Minimum optical phonon frequency, elastic constant C33, Young's modulus and transverse speed of sound across crystals of three elements

For 10 crystals of three elements the table gives minimum optical phonon frequency, elastic constant C33, Young's modulus and transverse speed of sound, each value calculated at the SevenNet-0 level with SevenNet.

\begin{tabular}{lrrrr}
\hline
crystal & min. optical phonon at Γ (cm⁻¹) & C33 (GPa) & Young's modulus (GPa) & transverse speed of sound (km/s) \\
\hline
Fe2Co3Ni3 (P4mm) & 114.5 & 175 & 120.7 & 2.248 \\
TiAl2Ir (I-4m2) & 112.4 & 190 & 42.9 & 1.342 \\
Ti6C5N (P-3m1) & 100.2 & 446 & 386.6 & 5.553 \\
ZrNb3N4 (P-6m2) & 99.6 & 490 & 261.5 & 3.494 \\
TaRh6Mo (P-6m2) & 59.9 & 364 & 159.7 & 2.132 \\
LaAuSi (I4\_1md) & 48.8 & 124 & 57.8 & 1.556 \\
AlAuTe2 (P3m1) & 33.8 & 72 & 25.0 & 1.181 \\
AlAuSe2 (P6\_3/mmc) & 17.8 & 255 & 48.9 & 1.650 \\
TaCo6Ge6 (P6/mmm) & -62.5 & 396 & 116.1 & 2.095 \\
TiZnO3 (R-3c) & -154.3 & 245 & 221.1 & 4.075 \\
\hline
\end{tabular}

Ti6C5N comes out with the highest Young's modulus in the table, 386.6 GPa, while AlAuTe2 has the lowest, 25.0 GPa. The Young's modulus and the transverse speed of sound go the same way on the whole, in that the higher the one, the higher the other, as a rule rather than without fail. Compare ZrNb3N4 with TiZnO3. The Young's modulus is higher for ZrNb3N4 (261.5 GPa against 221.1 GPa), but the transverse speed of sound of ZrNb3N4 is lower (3.494 km/s against 4.075 km/s). A quick word on the negative numbers below. They are imaginary phonon frequencies written with a minus sign, and having even one of them means this form of the structure is not stable.